Point defects in crystals that contain silicon: maximum shift of a host atom, defect formation energy and outward shift of the neighbours

The table below lists the maximum shift of a host atom, defect formation energy and outward shift of the neighbours of 11 point defects in crystals that contain silicon. All values were calculated with PBEsol in GPAW.

\begin{tabular}{lrrrrr}
\hline
crystal & crystal structure & defect & max. shift of a host atom (Å) & defect formation energy (eV) & mean outward shift of neighbours (Å) \\
\hline
Si4Ge3Sn & P3m1 & Si-on-Sn antisite, cell of 32 atoms & 0.192 & -0.4 & -0.2 \\
Si5Ge4Sn3C4 & P3m1 & C vacancy (site 1 of 4), cell of 47 atoms & 0.174 & 0.0 & -0.1 \\
VNiSi & half-Heusler & V vacancy, cell of 23 atoms & 0.067 & 0.3 & 0.1 \\
Si2GeC & Cm & Si-on-C antisite (site 3 of 3), cell of 24 atoms & 0.307 & 0.4 & 0.3 \\
SiO2 & P1 & O vacancy (site 4 of 8), cell of 23 atoms & 0.426 & 1.4 & -0.2 \\
Si4Ge7Sn & P3m1 & Si vacancy (site 4 of 4), cell of 35 atoms & 0.826 & 2.2 & -0.4 \\
CaSi2 & CdI2 type & Ca vacancy, cell of 26 atoms & 0.038 & 2.6 & 0.0 \\
Co3NiSi8 & Pmmm & Co vacancy (site 1 of 2), cell of 23 atoms & 0.110 & 2.7 & -0.1 \\
Si11Ge5 & Pm & Ge vacancy (site 4 of 5), cell of 31 atoms & 0.462 & 3.2 & -0.2 \\
Si5SnC6 & P3m1 & C vacancy (site 3 of 6), cell of 47 atoms & 0.160 & 3.7 & 0.0 \\
SiGeO4 & P2\_1 & Si vacancy, cell of 23 atoms & 0.642 & 15.1 & -0.3 \\
\hline
\end{tabular}

Among these crystals, the Ca vacancy in CaSi2 had the smallest maximum shift of a host atom (0.038 Å) and the Si vacancy in Si4Ge7Sn the largest (0.826 Å). Crystals with a larger maximum shift of a host atom generally had a smaller outward shift of the neighbours. An exception to this tendency was the Si-on-C antisite in Si2GeC: its maximum shift of a host atom was larger than that of the Co vacancy in Co3NiSi8 (0.307 Å against 0.110 Å), yet its outward shift of the neighbours was larger (0.3 Å against -0.1 Å). Averaged over the 6 crystals that contain germanium, the maximum shift of a host atom was 0.434 Å, compared with 0.160 Å for the remaining crystals.

The defects carried no charge, and their energies were referenced to the pure elements as the source and sink of atoms.